Below, 10 films that contain scandium are compared by their band gap and mean nearest-neighbour distance, each calculated with PBEsol as implemented in VASP 6.6.1.

\begin{tabular}{lrrrr}
\hline
crystal & crystal structure & film & band gap (eV) & mean nearest-neighbour distance (Å) \\
\hline
MgScZr6(111) & – & 10 Å, Sc at the surface & 0.00 & 2.9847 \\
ScS(110) & rock salt & 5.5 Å & 0.00 & 2.5054 \\
ScCuS2(11-20) & P3m1 & 3.7 Å & 1.58 & 2.2710 \\
Sc4InN5(110) & I4/mmm & 6.8 Å & 0.92 & 2.1936 \\
ScInN2(11-20) & R-3m & 4.9 Å & 0.00 & 2.1871 \\
Sc3In2N5(100) & C2/m & 4.6 Å & 0.00 & 2.1197 \\
Sc2O3(0001) & P-3m1 & 5.5 Å & 3.92 & 2.1138 \\
LuSc2N3(10-10) & P-3m1 & 8.4 Å & 0.00 & 2.0798 \\
ScB2(11-20) & P6/mmm & 10.9 Å & 0.00 & 1.9790 \\
YScAl2N4(11-20) & R-3m & 6.2 Å & 1.41 & 1.9471 \\
\hline
\end{tabular}

The mean nearest-neighbour distance spans from 1.9471 Å for YScAl2N4(11-20) up to 2.9847 Å for MgScZr6(111). For these crystals, the band gap and the mean nearest-neighbour distance appear to vary independently of each other.